For 8 crystals of two elements, we report the densities as obtained from calculations with PBEsol+D3, run in VASP 6.6.1. The column with the mean atomic mass is taken from the formula of each crystal rather than from the calculations.

| crystal | structure | mean atomic mass (u) | density (g/cm³) |
|---|---|---|---|
| TaN | NiAs type | 97 | 15.43 |
| PtS2 | CdI2 type | 86 | 8.90 |
| AlRh | CsCl type | 65 | 8.43 |
| YCu | CsCl type | 76 | 6.48 |
| TiO2 | P4_2/mnm | 27 | 4.32 |
| CaO | I4_1md | 28 | 3.50 |
| Li2Se | antifluorite | 31 | 3.08 |
| KCl | CsCl type | 37 | 2.40 |

Across the table, crystals with a higher mean atomic mass tend to have a higher density as well, although the trend is not strict. Set against TiO2, KCl breaks the pattern: with 37 u its mean atomic mass is higher than the 27 u of TiO2, but with 2.40 g/cm³ its density is lower than the 4.32 g/cm³ of TiO2.

Density is the mean atomic mass divided by the volume per atom, so KCl can be less dense than TiO2 while having heavier atoms, provided those atoms take up enough room. This is the case here, with a volume per atom of 25.8 Å³ for KCl against 10.2 Å³ for TiO2. The density ranges from 2.40 g/cm³ for KCl up to 15.43 g/cm³ for TaN.